Films with (010) faces that contain oxygen compared by band gap, ionisation energy, mean nearest-neighbour distance and surface energy

For 8 films with (010) faces that contain oxygen, the band gap, ionisation energy, mean nearest-neighbour distance and surface energy below were calculated with PBEsol in the unnamed code.

```
crystal        crystal structure    film  band gap (eV)  ionisation energy (eV)  mean nearest-neighbour distance (Å)  surface energy (J/m²)
Li2O(010)                   Pnma   9.3 Å            2.7                    3.84                                1.882                  0.870
MgZnO2(010)                 C2/m   7.5 Å            0.8                    4.80                                2.034                  1.942
CuPbAsO4(010)                P-1  11.4 Å            2.0                    5.67                                1.814                  0.271
Zn2SiO4(010)                Pbam  14.0 Å            2.0                    5.68                                1.837                  0.993
ZrHfO4(010)                 Pmmn   3.6 Å            3.7                    6.17                                1.979                  0.968
VTlO3(010)                  Pbcm  11.0 Å            2.7                    6.86                                1.876                  0.224
NbGaO4(010)                 Cmmm   6.7 Å            2.9                    7.27                                1.923                  0.227
SnO2(010)                   Pbca  14.5 Å            1.5                    8.15                                2.023                  1.377
```

Crystals with a higher surface energy mostly have a smaller band gap. ZrHfO4(010) breaks this tendency: its surface energy is higher than that of VTlO3(010) (0.968 J/m² against 0.224 J/m²), yet its band gap is larger (3.7 eV against 2.7 eV). MgZnO2(010) has the highest surface energy in the table, 1.942 J/m². VTlO3(010) has the lowest surface energy, 0.224 J/m².